## Films with (10-10) faces: maximum atomic spin moment, work function and surface energy

None of the values below were measured. The maximum atomic spin moment, work function and surface energy of these 9 films with (10-10) faces were calculated with PBEsol in GPAW.

\begin{tabular}{lrrrrr}
\hline
crystal & crystal structure & film & max. spin moment of an atom (μB) & work function (eV) & surface energy (J/m²) \\
\hline
MnFe2(10-10) & P-3m1 & 10.2 Å & 3.04 & 4.184 & 3.16 \\
Mn2P(10-10) & P-62m & 10.4 Å & 2.56 & 4.434 & 2.36 \\
Mn3FeTe4(10-10) & P-3m1 & 7.1 Å & 3.53 & 4.532 & 0.67 \\
MnPdGe(10-10) & P-62m & 16.3 Å & 3.44 & 4.546 & 1.63 \\
MnNiTe2(10-10) & P-3m1 & 3.5 Å & 3.72 & 4.579 & 0.58 \\
MnCrTe2(10-10) & P-3m1 & 14.2 Å & 3.69 & 4.583 & 0.62 \\
CrPdSb2(10-10) & P-3m1 & 7.1 Å & 2.86 & 4.742 & 0.92 \\
CoNi(10-10) & R-3m & 5.6 Å & 1.85 & 4.827 & 2.83 \\
NiPd(10-10) & R-3m & 4.6 Å & 0.93 & 5.032 & 2.03 \\
\hline
\end{tabular}

MnNiTe2(10-10) tops the list for maximum atomic spin moment with 3.72 μB, while NiPd(10-10) comes last with 0.93 μB. As a rule, the maximum atomic spin moment falls as the surface energy rises in this table.

The tendency has exceptions, among them MnFe2(10-10) and NiPd(10-10). Although the surface energy of MnFe2(10-10) is higher, at 3.16 J/m² against 2.03 J/m², its maximum atomic spin moment is larger: 3.04 μB against 0.93 μB. For maximum atomic spin moment, the 6 crystals that contain manganese average 3.33 μB, against 1.88 μB for the others.